The table lists the electron affinity, band gap and mean nearest-neighbour distance of 17 single layers, calculated with r2SCAN+D3(BJ) in the unnamed code.

| crystal | electron affinity (eV) | band gap (eV) | mean nearest-neighbour distance (Å) |
|---|---|---|---|
| Al2GaTe3 | 3.16 | 2.016 | 2.5743 |
| WSeS | 3.74 | 1.827 | 2.4434 |
| SbSe2 | 3.89 | 1.359 | 2.5004 |
| Bi2S2O | 3.93 | 1.153 | 2.4893 |
| WS2 | 3.96 | 1.968 | 2.4060 |
| GeSnS4 | 4.33 | 1.727 | 2.2589 |
| SiS | 4.66 | 0.497 | 2.1505 |
| ThTe3 | 4.74 | 1.077 | 2.9761 |
| NbBr2O | 4.82 | 1.144 | 2.2235 |
| HfSe2 | 4.91 | 0.986 | 2.6710 |
| AgNO2 | 5.06 | 1.398 | 1.4643 |
| ZrHfSn2S8 | 5.26 | 1.670 | 2.5389 |
| WMoO4 | 5.49 | 1.248 | 2.0185 |
| VMoO5 | 5.51 | 0.784 | 1.7064 |
| ZrHf2TiS8 | 5.61 | 0.962 | 2.4977 |
| CuCl2 | 6.26 | 0.837 | 2.2779 |
| ZrSnS4 | 6.26 | 0.660 | 2.5566 |

Crystals with a larger band gap tend to have a smaller electron affinity. The trend does not hold for WMoO4 compared with SiS. With a band gap of 1.248 eV against 0.497 eV, WMoO4 still has the larger electron affinity, 5.49 eV against 4.66 eV. ZrHfSn2S8 versus Bi2S2O is a further counterexample: the band gap is larger for ZrHfSn2S8 (1.670 eV against 1.153 eV), whereas the electron affinity is larger for ZrHfSn2S8 (5.26 eV against 3.93 eV). Of all entries, the band gap is largest for Al2GaTe3, at 2.016 eV, and smallest for SiS, at 0.497 eV.